**Computed band gap and ionisation energy for films that contain silicon**

Each row of the table is one of 7 films that contain silicon. The columns give the band gap and ionisation energy. These are results of rev-vdW-DF2 calculations in VASP 6.6.1. Before these calculations, all structures were relaxed with r2SCAN.

| crystal | crystal structure | film | band gap (eV) | ionisation energy (eV) |
|---|---|---|---|---|
| SiGeO4(001) | P2_1/c | 9.4 Å | 2.670 | 7.3 |
| SnSiO4(010) | Cmmm | 6.4 Å | 1.724 | 7.7 |
| Si3Sn(100) | C2/m | 6.6 Å, H-capped | 1.202 | 4.9 |
| SiGe(010) | Cm | 7.9 Å, H-capped | 1.164 | 4.7 |
| Si2Ge3Sn(11-20) | P3m1 | 8.1 Å, H-capped | 1.129 | 4.7 |
| Si3GeSn2(11-20) | P3m1 | 8.2 Å, H-capped | 0.995 | 4.7 |
| SiGe4(100) | C2/m | 17.2 Å, H-capped | 0.675 | 4.6 |

SiGeO4(001) has the largest band gap, with 2.670 eV. SiGe4(100) has the smallest, with 0.675 eV. The band gap and the ionisation energy tend to rise together. There may be exceptions. Not every pair follows the trend. For SiGeO4(001), the band gap is 2.670 eV and the ionisation energy is 7.3 eV. For SnSiO4(010), they are 1.724 eV and 7.7 eV. So SiGeO4(001) has the larger band gap but the lower ionisation energy.